### Crystals that contain silicon: shear modulus and Debye temperature

The table lists the shear modulus and Debye temperature of 8 crystals that contain silicon. All values were calculated with PET-OMat-S in UPET 0.3.1.

| crystal | shear modulus (GPa) | elastic Debye temperature (K) |
|---|---|---|
| Si5PbC6 (P31m) | 153.09 | 800.3 |
| Ta2Co4Si3Ge (Amm2) | 79.83 | 408.6 |
| ZrTiPt2Si2 (Pmn2_1) | 90.01 | 392.1 |
| Hf3Co3Si2Ge (P-6) | 87.19 | 389.4 |
| Si5Ge6Sn (Cm) | 46.76 | 387.3 |
| CoPtSi (half-Heusler) | 65.21 | 335.6 |
| SiGe7Sn2 (Imm2) | 35.30 | 297.0 |
| NiPdRuSi6 (Imm2) | 22.68 | 281.9 |

Of all entries, Si5PbC6 has the highest shear modulus (153.09 GPa) and NiPdRuSi6 the lowest shear modulus (22.68 GPa). As a rule, a higher Debye temperature comes with a higher shear modulus here, with some exceptions. The tendency does not hold for Ta2Co4Si3Ge and ZrTiPt2Si2. With 408.6 K, Ta2Co4Si3Ge has a higher Debye temperature than ZrTiPt2Si2 (392.1 K), while its shear modulus, 79.83 GPa, is lower than that of ZrTiPt2Si2 (90.01 GPa).